## Table of electron affinity, band gap and ionisation energy for films that contain silicon

Here are electron affinity, band gap and ionisation energy for 7 films that contain silicon. The calculations used PW91 and were carried out in GPAW 26.7.0. The structures used here come from an earlier relaxation with PBE.

| crystal | crystal structure | film | electron affinity (eV) | band gap (eV) | ionisation energy (eV) |
|---|---|---|---|---|---|
| SiO2(001) | P4_12_12 | 8.8 Å | 3.918 | 3.98 | 7.90 |
| Si3N4(0001) | – | 7 Å, N at the surface | 3.949 | 1.87 | 5.82 |
| ZnSiP2(110) | I-42d | 9.6 Å | 4.617 | 1.01 | 5.63 |
| Si5Sn(11-20) | P3m1 | 4.0 Å, H-capped | 3.095 | 2.07 | 5.16 |
| Si3Ge4C(11-20) | P3m1 | 7.6 Å | 4.403 | 0.34 | 4.74 |
| SiGe(110) | zinc blende | 7.9 Å, H-capped | 3.192 | 1.37 | 4.56 |
| Cd2Si2BiAs3(11-20) | – | 8 Å, Bi at the surface | 4.071 | 0.23 | 4.30 |

Where the electron affinity is larger, the band gap is usually smaller. ZnSiP2(110) and Cd2Si2BiAs3(11-20) are one exception to this. The electron affinity of ZnSiP2(110) is larger (4.617 eV against 4.071 eV). Its band gap is larger (1.01 eV against 0.23 eV). The electron affinity ranges from 3.095 eV for Si5Sn(11-20) to 4.617 eV for ZnSiP2(110).